For 7 crystals that contain cadmium, the band gaps given below were computed with Quantum ESPRESSO 7.5 at the PBE level. All calculations were performed on structures previously relaxed at the PBEsol level. The mean atomic mass is fixed by the chemical formula and therefore does not depend on the calculations.

```
crystal,band gap (eV),mean atomic mass (u)
VInCd2O6 (C2/m),1.26,48.66
Ta2Cd2O7 (Fd-3m),2.12,63.52
CdAs2 (I4_122),0.31,87.42
Cd3Pb5O8 (Imm2),1.44,93.83
Mg2CdBi2 (P-3m1),0.00,115.80
Cd3HgTe4 (P3m1),0.16,131.03
CdPtPb (half-Heusler),0.00,171.56
```

With some exceptions, the crystals with a larger band gap show a lower mean atomic mass. One departure from the trend concerns Ta2Cd2O7 and VInCd2O6: the band gap of Ta2Cd2O7 is larger (2.12 eV versus 1.26 eV), yet its mean atomic mass (63.52 u) is higher than that of VInCd2O6 (48.66 u). The mean band gap is 1.61 eV for the 3 crystals that contain oxygen and 0.12 eV for all others.